r2SCAN calculations in VASP 6.6.1 give the volume per atom and effective electron mass of the 9 crystals of space group Fmm2 listed here.

```json
[
  {"crystal": "Mg2Ge2SeC2S", "volume per atom (Å³)": 17.4, "electron mass (mₑ)": 0.4},
  {"crystal": "Na4PC4N3", "volume per atom (Å³)": 17.8, "electron mass (mₑ)": 1.6},
  {"crystal": "Al2Ga5InSb2P6", "volume per atom (Å³)": 22.9, "electron mass (mₑ)": 0.2},
  {"crystal": "Rb3NaH4", "volume per atom (Å³)": 24.3, "electron mass (mₑ)": 0.5},
  {"crystal": "LuYCl3F3", "volume per atom (Å³)": 26.6, "electron mass (mₑ)": 0.8},
  {"crystal": "Rb2Pt3Se2S2", "volume per atom (Å³)": 26.6, "electron mass (mₑ)": 0.8},
  {"crystal": "Cs2AgAuBr5Cl", "volume per atom (Å³)": 33.6, "electron mass (mₑ)": 0.3},
  {"crystal": "Mg2Pb2Te3Se", "volume per atom (Å³)": 38.1, "electron mass (mₑ)": 0.4},
  {"crystal": "Cs2TeI3Cl3", "volume per atom (Å³)": 40.7, "electron mass (mₑ)": 0.5}
]
```

The effective electron mass does not follow the volume per atom in any clear way here. The effective electron mass ranges from 0.2 mₑ for Al2Ga5InSb2P6 to 1.6 mₑ for Na4PC4N3.